**Computed mean nearest-neighbour distance and formation energy across crystals of space group P3m1**

The following values of mean nearest-neighbour distance and formation energy were calculated for 8 crystals of space group P3m1 with MACE-MPA-0, using MACE.

| crystal | mean nearest-neighbour distance (Å) | formation energy (eV/atom) |
|---|---|---|
| ZnHg3Se2S2 | 2.560 | −0.281 |
| MnNiPt | 2.546 | −0.069 |
| NiCuIr | 2.538 | 0.066 |
| Si3Ge2Sn | 2.447 | 0.070 |
| ZrHf2VN4 | 2.208 | −1.519 |
| Ti2TaCN2 | 2.179 | −0.983 |
| Ba4AlGa3Si4H4 | 2.160 | −0.457 |
| MgZn4O5 | 1.999 | −1.811 |

- The highest formation energy in the table belongs to Si3Ge2Sn, at 0.070 eV/atom. The lowest formation energy belongs to MgZn4O5, at −1.811 eV/atom.
- The formation energy is mostly higher where the mean nearest-neighbour distance is larger, though not in every case.
- The tendency does not hold for ZnHg3Se2S2 and Si3Ge2Sn. The mean nearest-neighbour distance of ZnHg3Se2S2 is larger, 2.560 Å against 2.447 Å, but its formation energy, −0.281 eV/atom, is lower than that of Si3Ge2Sn, 0.070 eV/atom.
- Likewise, ZrHf2VN4 has a larger mean nearest-neighbour distance than Ba4AlGa3Si4H4 (2.208 Å and 2.160 Å, respectively), while the formation energy of ZrHf2VN4 (−1.519 eV/atom) is lower than that of Ba4AlGa3Si4H4 (−0.457 eV/atom).